Mean nearest-neighbour distance and ionisation energy of single layers

For 6 single layers, the mean nearest-neighbour distance and ionisation energy were calculated with rev-vdW-DF2 in Quantum ESPRESSO. The results are listed in the table below.

```
crystal    mean nearest-neighbour distance (Å)  ionisation energy (eV)
HfS2                                    2.5691                    7.09
ZrS2                                    2.5671                    6.57
ZrNCl                                   2.3402                    6.87
MoTeSe                                  2.6100                    5.21
AgPb4ClO4                               2.3108                    5.67
TiS2                                    2.4406                    6.94
```

- No crystal in the table exceeds the ionisation energy of HfS2, which is 7.09 eV, and none falls below that of MoTeSe, which is 5.21 eV.
- The table shows no clear relation between ionisation energy and mean nearest-neighbour distance.
- The mean ionisation energy is 6.87 eV for the 3 crystals that contain sulfur and 5.92 eV for all others.